Calculated change in volume per atom, maximum gap near the Fermi level and distance to the site's neighbours of point defects in crystals that contain potassium

Ran 11 point defects in crystals that contain potassium in GPAW with PBEsol. The table lists the resulting change in volume per atom, maximum gap near the Fermi level and distance to the site's neighbours.

```
crystal    crystal structure                                              defect  change in volume (%)  max. gap near the Fermi level (eV)  mean distance to neighbours (Å)
K2PtC2                 P-3m1                                             16.7% B                 3.212                                0.72                            1.415
K2GeAs2                 Ibam                                              25% Se                 0.149                                0.75                            2.628
K3BaSe2Cl             P4/mmm                           S-doped, cell of 28 atoms                -0.201                                1.32                            3.083
K4TeSe                  R-3m                                               25% I                 5.176                                1.80                            3.647
RbKTiCl6               F-43m                          Sn-doped, cell of 36 atoms                 1.668                                2.12                            2.439
KZnF3       cubic perovskite                                              25% Ga                 3.126                                2.57                            2.047
K3ZnH5                I4/mcm                          Cs-doped, cell of 36 atoms                 2.741                                3.26                            3.072
K2NaCl3                P-3m1  8.33% Se, +1.5% biaxial strain in the (0001) plane                 1.785                                3.53                            3.204
KScO2                   R-3m                                              25% Hf                 0.830                                3.65                            2.128
KLaO2                   R-3m                                            14.3% Zr                -3.887                                3.69                            2.158
KHF2                  I4/mcm                          Ca-doped, cell of 32 atoms                 2.356                                6.69                            2.396
```

Change in volume per atom shows no clear dependence on maximum gap near the Fermi level in these rows.